### Computed lattice parameter a and density, crystals of space group R-3m that contain nitrogen

Included here are 9 crystals of space group R-3m that contain nitrogen, each with its lattice parameter a and density. The calculations were carried out in SIESTA at the AM05 level.

| crystal | a (Å) | density (g/cm³) |
|---|---|---|
| Ba2N | 3.930 | 4.9 |
| CaSnN2 | 3.800 | 4.0 |
| CaGeN2 | 3.751 | 3.3 |
| CdGeN2 | 3.643 | 5.5 |
| CdSiN2 | 3.549 | 4.6 |
| CdCN2 | 3.547 | 4.8 |
| YGaN2 | 3.288 | 6.5 |
| Y2Sc3N5 | 3.279 | 5.1 |
| ZrHf4N5 | 3.192 | 12.6 |

Of the crystals listed, ZrHf4N5 has the smallest lattice parameter a (3.192 Å) and Ba2N the largest (3.930 Å). Sorting the table by lattice parameter a shows that the density is mostly lower where the lattice parameter a is larger, though not in every case. One counter-example is Ba2N, whose lattice parameter a of 3.930 Å is larger than the 3.751 Å of CaGeN2. Even so, its density is higher, at 4.9 g/cm³ compared with 3.3 g/cm³. Moving down the group in the series CdCN2 3.547 Å, CdSiN2 3.549 Å, CdGeN2 3.643 Å, the lattice parameter a goes up with each step.